Crystals that contain barium: band gaps

The band gaps shown here were calculated for 13 crystals that contain barium with VASP 6.6.1 at the TPSS level. All structures were taken from an earlier relaxation with PBE. Mean atomic masses are taken from the formulas, not from the calculations.

\begin{tabular}{lrrr}
\hline
crystal & structure & band gap (eV) & mean atomic mass (u) \\
\hline
BaSrZrSnO6 & Pmm2 & 3.34 & 53.09 \\
BaZrSe3 & P6\_3/mmc & 0.00 & 93.09 \\
Ba2TaBiO6 & R-3 & 2.65 & 76.06 \\
Ba3BiAs & P6\_3/mmc & 0.00 & 139.18 \\
BaSrHfSnO6 & Pmmm & 3.31 & 61.81 \\
BaSr2Ru3O9 & Cmmm & 0.00 & 50.65 \\
BaTiO3 & P4mm & 1.87 & 46.64 \\
CsBa2PCl2 & P-6m2 & 1.50 & 84.91 \\
BaRu2PbO6 & Imm2 & 0.00 & 64.27 \\
BaTiO3 & Amm2 & 2.43 & 46.64 \\
BaSrRu2O6 & Imm2 & 0.00 & 52.31 \\
BaSrCoNiO5 & Pmmm & 0.00 & 46.95 \\
Ba2TaAlO6 & P4/mmm & 0.97 & 57.86 \\
\hline
\end{tabular}

BaTiO3 (P4mm) and BaSrCoNiO5 have nearly the same mean atomic mass (46.64 u and 46.95 u) but clearly different band gaps (1.87 eV and 0.00 eV). No consistent trend connects the band gaps to the mean atomic masses in this set. A mean band gap of 0.00 eV holds for the 3 crystals that contain ruthenium. The rest average 1.61 eV.

Some of these crystals exist only on paper. Calculations like these cannot tell whether each of them can be made.